## Results for crystals that contain manganese: net spin moment per atom, density and mean nearest-neighbour distance

We computed the net spin moment per atom, density and mean nearest-neighbour distance of 8 crystals that contain manganese at the PBE level in Quantum ESPRESSO 7.5, and the table gathers the values. The mean atomic mass needs no calculation beyond the formula of each crystal.

```
crystal,structure,net moment per atom (μB),density (g/cm³),mean nearest-neighbour distance (Å),mean atomic mass (u)
MnFeF4,Cmmm,0.167,3.987,2.058,31.13
MnCd4S5,P3m1,0.500,4.361,2.523,66.49
Sc2MnSe4,spinel,0.714,4.430,2.581,65.82
MnO2,I4_1/amd,1.000,4.548,1.891,28.98
MgMnTe2,Pmn2_1,1.250,4.166,2.764,83.61
VMnBi2,P-3m1,1.387,9.400,2.859,130.96
MnO,P4_2/mmc,1.744,5.083,1.974,35.47
MnCo,C2/m,1.914,8.271,2.448,56.94
```

Crystals with a larger net spin moment per atom tend to have a higher density as well, though not necessarily without exceptions. MgMnTe2 and Sc2MnSe4 run against this pattern. MgMnTe2 has the larger net spin moment per atom (1.250 μB vs. 0.714 μB), and still its density, 4.166 g/cm³, is lower than the 4.430 g/cm³ found for Sc2MnSe4. At the top end of the net spin moment per atom values sits MnCo with 1.914 μB. At the bottom end is MnFeF4 with 0.167 μB.